# Data set: density and volume per atom of crystals that contain strontium

This table lists the density and volume per atom of 18 crystals that contain strontium. We calculate all values with PBEsol in VASP 6.6.1.

| crystal | density (g/cm³) | volume per atom (Å³) |
|---|---|---|
| Sr2NiMoO6 (Fm-3m) | 5.93 | 11.93 |
| SrTi2GeO6 (P4mm) | 4.55 | 12.84 |
| SrCaAsH (Pmmm) | 3.59 | 23.52 |
| SrHfCl2 (P-3m1) | 6.82 | 20.50 |
| SrTiO3 (R-3c) | 5.16 | 11.81 |
| Sr2TeO (P4/mmm) | 4.66 | 28.39 |
| SrCaN (P2/m) | 3.02 | 25.96 |
| SrHfNi4Si4 (C2/m) | 7.05 | 14.45 |
| Sr3SbP (Pmm2) | 3.46 | 39.94 |
| NaSrHfBiO6 (F-43m) | 7.12 | 13.86 |
| Sr3MgSe4 (Pm-3m) | 4.48 | 27.91 |
| Sr2Sb2S3O2 (C2/m) | 4.73 | 21.33 |
| Sr3Ir2O7 (I4/mmm) | 8.01 | 13.12 |
| Sr3Nb4Pb3S16 (C2/m) | 4.27 | 26.46 |
| Sr2NbSbO6 (I4/m) | 5.71 | 14.14 |
| SrLa (Cmmm) | 4.55 | 41.37 |
| SrHfRu2O6 (Fm-3m) | 8.11 | 11.56 |
| SrGaBO4 (Pnma) | 4.76 | 11.58 |

SrCaN shows the lowest density (3.02 g/cm³), while SrHfRu2O6 shows the highest (8.11 g/cm³). The data show a tendency for the volume per atom to fall as the density rises, so crystals with a higher density mostly show a smaller volume per atom. SrHfCl2 and SrTi2GeO6 run against this tendency: SrHfCl2 has the higher density (6.82 g/cm³ against 4.55 g/cm³), yet its volume per atom is larger (20.50 Å³ against 12.84 Å³). Heavier atoms explain why SrHfCl2 outweighs SrTi2GeO6 in density even with a larger volume per atom: the mean atomic mass is 84 u for SrHfCl2 and 35 u for SrTi2GeO6. Sr3MgSe4 and SrLa match closely in density (4.48 g/cm³ against 4.55 g/cm³) and still differ clearly in volume per atom (27.91 Å³ against 41.37 Å³). For the 4 crystals that contain hafnium, the density averages 7.28 g/cm³, compared with 4.78 g/cm³ for the rest.